Calculations with PET-OMat-S in UPET gave the volume per atom, elastic constant C44 and elastic constant C12 of 17 crystals of space group I-4, which are listed in the table.

| crystal | volume per atom (Å³) | C44 (GPa) | C12 (GPa) |
|---|---|---|---|
| NaLaW2Se8 | 28.81 | 8.3 | 23.0 |
| CaLa4HgSe8 | 26.85 | 18.9 | 73.3 |
| MnCuAgSnSe4 | 25.78 | 21.9 | 46.1 |
| AlTlAg2S4 | 23.96 | 22.2 | 48.0 |
| Na2BeSnS4 | 23.13 | 24.0 | 25.4 |
| MgCu2GeTe4 | 29.21 | 25.1 | 36.9 |
| ZnCuAgSiTe4 | 29.00 | 26.8 | 37.8 |
| AlInCu2Te4 | 29.54 | 27.2 | 37.5 |
| GaCuHg2S4 | 22.67 | 34.3 | 51.5 |
| ZnCu2GeSe4 | 22.54 | 38.0 | 49.5 |
| CdCuGe2P4 | 21.02 | 40.0 | 62.5 |
| SnC5N8 | 9.03 | 65.6 | 120.1 |
| Si9Ge | 20.70 | 71.0 | 44.8 |
| GeSn5N8 | 14.70 | 75.6 | 84.3 |
| BPO4 | 11.00 | 81.3 | -38.5 |
| Al4SeC2S | 16.12 | 93.1 | 69.0 |
| Sc2AlGaN4 | 12.84 | 94.5 | 125.5 |

Of all entries, AlInCu2Te4 had the largest volume per atom, at 29.54 Å³, and SnC5N8 the smallest, at 9.03 Å³. A larger volume per atom tended to go with a lower elastic constant C44 in this table. Not every pair followed it. AlInCu2Te4 had a larger volume per atom than MnCuAgSnSe4 (29.54 Å³ against 25.78 Å³), but an elastic constant C44 of 27.2 GPa, which was higher than the 21.9 GPa of MnCuAgSnSe4. The mean volume per atom was 12.19 Å³ for the 3 crystals that contain nitrogen and 23.59 Å³ for the rest.